**Table of net spin moment per atom and volume per atom for crystals of space group P4/mmm**

Below are 17 crystals of space group P4/mmm. Their net spin moment per atom and volume per atom were computed at the PBE level with VASP. The mean atomic mass is not a calculated result. It follows directly from the chemical formula.

```
crystal      net moment per atom (μB)  mean atomic mass (u)  volume per atom (Å³)
Co2Pd2N                          0.75                    69                 12.06
DyBi2IO4                         0.62                    96                 19.04
MnAlNi6                          0.66                    54                 11.33
FeNi7Pt6                         0.26                   117                 13.12
Lu2MnGa8                         0.00                    88                 18.13
Mn2ZnFeC                         1.21                    49                 11.30
Al3Fe2Ru2C2                      0.13                    47                 11.01
Mn3Ni9Ge4                        0.76                    61                 11.92
V3Hg8Pd                          0.78                   155                 20.26
Zr4CoPt15                        0.14                   168                 16.22
La2TiBiO6                        0.06                    63                 15.10
CoPd3N                           0.30                    78                 13.06
Mn6GaInC2                        0.97                    54                 11.67
Ti2Ta2Co5Ni                      0.35                    81                 13.24
HfCr12Al3                        0.65                    55                 13.46
La3Al2FeO9                       0.16                    45                 11.18
RbCaCr4As4                       0.99                    63                 21.74
```

Look at the column for the net spin moment per atom. Its largest entry, 1.21 μB, is that of Mn2ZnFeC. Its smallest entry, 0.00 μB, is that of Lu2MnGa8. Sorting by the net spin moment per atom does not put the mean atomic mass in any clear order. The two quantities appear unrelated here. Calculations of this kind do not tell us whether all of these crystals can be made. Some of them exist only on paper.